**Calculated density, lattice parameter a and lattice parameter b for crystals of space group Pmm2 that contain nitrogen**

The table holds calculated density, lattice parameter a and lattice parameter b. It covers 7 crystals of space group Pmm2 that contain nitrogen. The calculations used vdW-DF-C09 in SIESTA. Unlike the other columns, the mean atomic mass follows from the formula.

```
crystal	density (g/cm³)	a (Å)	mean atomic mass (u)	b (Å)
InBSbN	5.9	2.93	65.3	5.8058
GaBSbN	5.4	2.87	54.1	5.5398
AlBSbN	4.5	2.87	43.4	5.4767
InB3SbN3	3.4	2.67	38.9	6.4291
Al2GaInN4	4.9	3.30	36.8	5.2727
GaB3SbN3	3.1	2.66	33.2	6.3391
B2PN	2.4	2.85	16.7	6.4471
```

The largest lattice parameter b belongs to B2PN, at 6.4471 Å. The smallest lattice parameter b belongs to Al2GaInN4, at 5.2727 Å. As a rule, the lattice parameter b is smaller where the lattice parameter a is larger. The rule is not strict.

An exception: B2PN has a larger lattice parameter a than GaB3SbN3 (2.85 Å against 2.66 Å). Its lattice parameter b is larger all the same (6.4471 Å against 6.3391 Å). The lattice parameter b increases step by step in AlBSbN 5.4767 Å, GaBSbN 5.5398 Å, InBSbN 5.8058 Å. Only one element changes, down the group.